# Maximum atomic spin moment and degree of spin polarisation near the Fermi level across crystals that contain strontium

This brief covers 13 crystals that contain strontium. The maximum atomic spin moment and degree of spin polarisation near the Fermi level in the table come from my PBEsol calculations in SIESTA 5.4.2. I took the mean atomic mass from the formula, not from the calculations.

\begin{tabular}{lrrr}
\hline
crystal & mean atomic mass (u) & max. spin moment of an atom (μB) & degree of spin polarisation (\%) \\
\hline
SrVNiAs2 (I-4m2) & 69.4 & 1.15 & 62.02 \\
Sr2Mn2SiGe (Pmm2) & 64.3 & 3.86 & 10.38 \\
Ba2SrRuO6 (R-3) & 55.9 & 1.14 & 85.37 \\
SrCo2P2 (I4/mmm) & 53.5 & 0.28 & 24.66 \\
Sr2ReGeO6 (P-3m1) & 53.0 & 1.76 & 56.67 \\
Sr2NiReO6 (I4/m) & 51.6 & 1.32 & 59.30 \\
Sr2HfCrO6 (P4/mmm) & 50.2 & 1.77 & 99.99 \\
Sr2MgReO6 (I4/m) & 48.2 & 0.57 & 54.68 \\
SrFeO2 (P4/mmm) & 43.9 & 2.78 & 65.83 \\
Sr2VO4 (I4/mmm) & 41.5 & 0.71 & 83.43 \\
Sr2ZrCrO6 (P4/mmm) & 41.4 & 1.78 & 100.00 \\
Sr2TiCrO6 (P4/mmm) & 37.1 & 1.72 & 96.90 \\
SrTiFe2O6 (R32) & 34.3 & 2.62 & 59.87 \\
\hline
\end{tabular}

In this table, the mean atomic mass and the maximum atomic spin moment show no clear relation. SrCo2P2 and Sr2ReGeO6 share almost the same mean atomic mass, at 53.5 u and 53.0 u, but their maximum atomic spin moment differs, 0.28 μB for SrCo2P2 and 1.76 μB for Sr2ReGeO6.